**Calculated values of elastic constant C11, volume per atom and Debye temperature for crystals that contain tin**

For 6 crystals that contain tin, the elastic constant C11, volume per atom and Debye temperature were calculated with PW91 using SIESTA. The results are given in the table below.

```
crystal,structure,C11 (GPa),volume per atom (Å³),elastic Debye temperature (K)
Sr2NbSnO6,P4/mmm,254,14.16,491.06
Ba2SnPbO6,P4/mmm,236,15.88,416.58
MgSnN2,R3m,195,14.84,447.32
SnO,rock salt,158,16.99,291.56
SnSe,rock salt,125,28.47,242.74
SiSn,P3m1,112,28.30,318.49
```

Of the crystals in the table, Sr2NbSnO6 had the highest Debye temperature (491.06 K) and SnSe the lowest Debye temperature (242.74 K). Crystals with a larger volume per atom generally had a lower Debye temperature, although the trend was not strict. Compared with SnO, SiSn had a larger volume per atom (28.30 Å³ against 16.99 Å³) but a higher Debye temperature (318.49 K against 291.56 K), contrary to the trend.